This table holds calculated density of states near the Fermi level, volume per atom and formation energy for 8 crystals of space group Amm2. The method is PBEsol, and the program is VASP. The mean atomic mass is read off the formula. It is not an output of the calculations.

```
crystal,DOS within 0.2 eV of the Fermi level (states/eV per atom),volume per atom (Å³),formation energy (eV/atom),mean atomic mass (u)
CdPbTeSe,0.121,28.67,-0.33,132
NiCu2Ag3Pb2,0.386,17.11,0.19,115
Y2Re4SiGeC2,0.469,15.59,-0.39,105
La2ZnSi,0.844,25.33,-0.52,93
Al3NiPtRh,0.441,13.12,-0.88,73
Zn3GaNi3Sb,0.414,13.49,-0.08,70
ZrMnNi2,0.778,14.13,-0.13,66
LiB2C4,0.224,9.20,0.00,11
```

The volume per atom ranges from 9.20 Å³ for LiB2C4 up to 28.67 Å³ for CdPbTeSe. Crystals with a higher mean atomic mass mostly have a larger volume per atom too. Al3NiPtRh and ZrMnNi2 go against this. Al3NiPtRh has the higher mean atomic mass, 73 u to 66 u, while its volume per atom of 13.12 Å³ is smaller than the 14.13 Å³ of ZrMnNi2.